### Ionisation energy, mean nearest-neighbour distance and surface energy of films that contain cadmium

For each of 11 films that contain cadmium, the ionisation energy, mean nearest-neighbour distance and surface energy were calculated with r2SCAN in VASP 6.6.1 and entered in the table below.

| crystal | crystal structure | film | ionisation energy (eV) | mean nearest-neighbour distance (Å) | surface energy (J/m²) |
|---|---|---|---|---|---|
| InCd2CuS4(100) | I-42m | 8.5 Å | 5.06 | 2.3897 | 1.010 |
| Cd3TeSe2(10-10) | P6_3mc | 3.8 Å | 5.55 | 2.6185 | 0.252 |
| ZnCdTe2(11-20) | P3m1 | 6.6 Å | 5.70 | 2.6532 | 0.247 |
| CdTe(11-20) | wurtzite | 6.9 Å | 5.72 | 2.7870 | 0.255 |
| Cd2SeS(10-10) | P6_3mc | 11.0 Å | 5.83 | 2.5229 | 0.447 |
| CdHgSeS(11-20) | R3m | 8.5 Å | 5.89 | 2.5205 | 0.271 |
| Cd2TeSe(11-20) | P3m1 | 4.5 Å | 5.97 | 2.6327 | 0.233 |
| ZnCdO2(010) | Cm | 6.8 Å | 5.99 | 1.9723 | 0.952 |
| CdHgS2(100) | Pca2_1 | 10.8 Å | 6.02 | 2.4788 | 0.292 |
| Zn2CdS3(110) | Cmc2_1 | 5.8 Å | 6.26 | 2.3080 | 0.508 |
| Cd3SeS2(110) | Cmc2_1 | 6.3 Å | 6.26 | 2.5109 | 0.408 |

Sorting the table by surface energy shows the mean nearest-neighbour distance decreasing for the most part. A departure from this is found for CdTe(11-20) and Cd2TeSe(11-20). Although the surface energy of CdTe(11-20) is higher (0.255 J/m² versus 0.233 J/m²), its mean nearest-neighbour distance is larger (2.7870 Å versus 2.6327 Å). Another exception is found for Cd2SeS(10-10) and CdHgS2(100). The surface energy of Cd2SeS(10-10) (0.447 J/m²) is higher than that of CdHgS2(100) (0.292 J/m²), whereas the mean nearest-neighbour distance of Cd2SeS(10-10), at 2.5229 Å, is larger than the 2.4788 Å obtained for CdHgS2(100). No crystal in the table exceeds InCd2CuS4(100) in surface energy (1.010 J/m²), and none falls below Cd2TeSe(11-20) (0.233 J/m²). The 4 crystals that contain tellurium have a mean surface energy of 0.247 J/m², the remainder one of 0.555 J/m².